### Calculated elastic constant C33 and formation energy, crystals that contain oxygen

Below are elastic constant C33 and formation energy for 11 crystals that contain oxygen. All numbers come from our own MACE-MPA-0 calculations in MACE.

\begin{tabular}{lrrr}
\hline
crystal & structure & C33 (GPa) & formation energy (eV/atom) \\
\hline
LaScNb2O8 & I-4 & 152 & -3.1572 \\
La2AlGaO6 & P4/mmm & 321 & -3.1172 \\
Ag6IClO2 & P4/mmm & 82 & -0.2099 \\
TiCu2SnO6 & R3 & 208 & -1.6363 \\
Sr2GaSbO6 & P4/mmm & 203 & -2.3350 \\
Zr3Sn2Pb5O15 & R3m & 168 & -2.1721 \\
LaIrPb2O6 & R-3 & 141 & -1.7065 \\
LaYAl2O6 & P4/mmm & 339 & -3.3968 \\
SrTi2GeO6 & P4/mmm & 300 & -2.6865 \\
Mg2ZrSnO6 & P4/mmm & 306 & -2.0971 \\
TlCuO2 & P-4m2 & 75 & -0.6312 \\
\hline
\end{tabular}

The table shows the formation energy mostly running against the elastic constant C33: higher elastic constant C33, lower formation energy. Mg2ZrSnO6 and LaScNb2O8 do not fit the tendency. With the higher elastic constant C33 (306 GPa against 152 GPa), Mg2ZrSnO6 still has the higher formation energy (−2.0971 eV/atom against −3.1572 eV/atom).

Among these crystals, 4 contain lanthanum. Their formation energy averages −2.8444 eV/atom, while the rest average −1.6812 eV/atom. The formation energy spans from −3.3968 eV/atom for LaYAl2O6 to −0.2099 eV/atom for Ag6IClO2.